Here we look at 10 point defects in crystals that contain yttrium. Their maximum shift of a host atom, defect formation energy and outward shift of the neighbours were calculated with PBEsol, using the unnamed code, and are given in the table.

| crystal | crystal structure | defect | max. shift of a host atom (Å) | defect formation energy (eV) | mean outward shift of neighbours (Å) |
|---|---|---|---|---|---|
| Y3Au4 | R-3 | Y vacancy, cell of 27 atoms | 1.4 | 0.8 | −0.14 |
| YSc4N5 | I4/mmm | N vacancy (next to 5 Sc and 1 Y), cell of 49 atoms | 0.1 | 3.2 | 0.10 |
| Y3Hf3CoHg2 | Amm2 | Co-on-Hg antisite, cell of 27 atoms | 0.3 | 0.7 | −0.10 |
| Y2ScAlO6 | R3 | Sc-on-Y antisite (site 2 of 2), cell of 40 atoms | 0.2 | 0.5 | −0.09 |
| YNiBi | half-Heusler | Ni-on-Y antisite, cell of 24 atoms | 0.2 | 4.3 | −0.16 |
| Y4TeSe2 | R-3m | Se vacancy, cell of 27 atoms | 0.1 | 4.3 | −0.11 |
| Y3Pd4 | R-3 | Pd-on-Y antisite, cell of 28 atoms | 0.5 | 3.1 | −0.13 |
| Y3ScAl4In4N12 | P3m1 | Y-on-In antisite (site 1 of 2), cell of 24 atoms | 0.1 | −3.9 | 0.03 |
| TbYGa4 | P6/mmm | Y-on-Tb antisite, cell of 24 atoms | 0.0 | −0.1 | 0.01 |
| YMnCo | Imma | Co vacancy, cell of 35 atoms | 0.1 | 2.3 | 0.04 |

Looking at the outward shift of the neighbours, the two ends are the N vacancy in YSc4N5 (0.10 Å) and the Ni-on-Y antisite in YNiBi (−0.16 Å). Most of the time, the crystals whose outward shift of the neighbours is larger are the ones whose maximum shift of a host atom is smaller. One case that goes against this is the N vacancy in YSc4N5 compared with the Y-on-Tb antisite in TbYGa4. With an outward shift of the neighbours of 0.10 Å against 0.01 Å, the N vacancy in YSc4N5 has the larger outward shift of the neighbours, but its maximum shift of a host atom of 0.1 Å is larger than the 0.0 Å of the Y-on-Tb antisite in TbYGa4. For these neutral defects, the energies assume that atoms are exchanged with the pure elements.